**How crystals of space group P-43m differ in density, longitudinal speed of sound, Poisson's ratio and effective hole mass**

None of the values below were measured. The density, longitudinal speed of sound, Poisson's ratio and effective hole mass of these 8 crystals of space group P-43m were calculated with PBE in VASP 6.6.1.

| crystal | density (g/cm³) | longitudinal speed of sound (km/s) | Poisson's ratio | hole mass (mₑ) |
|---|---|---|---|---|
| Zr4Co4Sb3P | 7.638 | 5.7 | 0.267 | 1.65 |
| V4Co4Si3Sn | 6.349 | 6.9 | 0.283 | 1.73 |
| Cd4Te3S | 5.359 | 3.3 | 0.344 | 0.14 |
| LiZnN | 4.601 | 6.4 | 0.232 | 0.36 |
| MgZn3Se4 | 4.561 | 4.3 | 0.312 | 0.28 |
| ZnCd3S4 | 4.489 | 4.3 | 0.342 | 0.32 |
| Si3SnC4 | 4.423 | 9.3 | 0.188 | 0.61 |
| Al3InAs4 | 4.132 | 5.2 | 0.261 | 0.19 |

As a rule, the longitudinal speed of sound falls as the Poisson's ratio rises in this table. Not every pair fits. With a Poisson's ratio of 0.283, V4Co4Si3Sn is ahead of Al3InAs4 at 0.261, but its longitudinal speed of sound of 6.9 km/s is higher than the 5.2 km/s of Al3InAs4. Looking at Poisson's ratio alone, Cd4Te3S leads with 0.344, and Si3SnC4 trails with 0.188.